**Maximum atomic spin moments for a set of crystals of space group P-4m2**

The table lists the maximum atomic spin moments of 6 crystals of space group P-4m2, calculated with PW91 in GPAW 26.7.0. Before these calculations, the structures were relaxed with a different method, PBE. The column for mean atomic mass is derived from the formula rather than from the calculations.

| crystal | mean atomic mass (u) | max. spin moment of an atom (μB) |
|---|---|---|
| MnCoNi3Pd3 | 76.15 | 3.71 |
| Zr2TiNbO8 | 37.60 | 0.35 |
| HfMoSe4 | 98.39 | 1.61 |
| MnCoNi3Pt3 | 109.40 | 3.54 |
| MnCoPd3Pt3 | 127.30 | 3.73 |
| Co2PCl | 46.07 | 0.69 |

The largest maximum atomic spin moment in the table belongs to MnCoPd3Pt3 (3.73 μB), the smallest to Zr2TiNbO8 (0.35 μB). On the whole, the maximum atomic spin moment and the mean atomic mass rise together: where the maximum atomic spin moment is larger, the mean atomic mass is mostly higher too. MnCoNi3Pd3 and HfMoSe4 go against this tendency. The maximum atomic spin moment of MnCoNi3Pd3 is larger (3.71 μB against 1.61 μB), while its mean atomic mass is lower: 76.15 u against 98.39 u.

These calculations say nothing about whether each crystal can be made, and some of the crystals exist only on paper.